**Crystals that contain manganese: volume per atom, maximum atomic spin moment and band gap on the k-point mesh**

Using PBE+U in VASP 6.6.1, we calculated the volume per atom, maximum atomic spin moment and band gap on the k-point mesh of 9 crystals that contain manganese, and the results are listed below. A gap below 0.1 eV counts as zero. For mean atomic mass, the formula is all that is needed, so this column is not a calculated property.

\begin{tabular}{lrrrrr}
\hline
crystal & structure & mean atomic mass (u) & volume per atom (Å³) & max. spin moment of an atom (μB) & gap on the k-point mesh (eV) \\
\hline
KMnAgF4 & P4/mmm & 40 & 16.4 & 4.7 & 0.7 \\
RbLiMnO2 & C2/m & 36 & 15.1 & 4.5 & 2.0 \\
La4MnFeO8 & Cmmm & 57 & 14.5 & 4.5 & 0.3 \\
CsScMn2F10 & Pmma & 34 & 14.5 & 4.0 & 0.0 \\
NaMnCuF6 & P4\_2nm & 28 & 13.2 & 3.9 & 0.2 \\
Mn2Cr2CuO8 & Cmce & 31 & 11.5 & 4.2 & 0.0 \\
Mn7ZnO12 & R-3 & 32 & 10.4 & 4.0 & 0.0 \\
Mn2Co3O8 & Cmce & 32 & 10.3 & 4.3 & 0.0 \\
NaMn3Co4O12 & Im-3 & 31 & 9.7 & 3.9 & 0.0 \\
\hline
\end{tabular}

The largest volume per atom in the table belongs to KMnAgF4 (16.4 Å³). The smallest volume per atom belongs to NaMn3Co4O12 (9.7 Å³). Crystals with a larger volume per atom tend to have a larger band gap on the k-point mesh as well, though there are exceptions. Exceptions exist. Take CsScMn2F10: its volume per atom, 14.5 Å³, is larger than that of NaMnCuF6, 13.2 Å³. Yet its band gap on the k-point mesh, 0.0 eV, is smaller than that of NaMnCuF6, 0.2 eV. The 6 crystals that contain oxygen have a mean volume per atom of 11.9 Å³. The rest average 14.7 Å³.

Whether every one of these crystals can be synthesised is not something these calculations answer, and a few are purely hypothetical.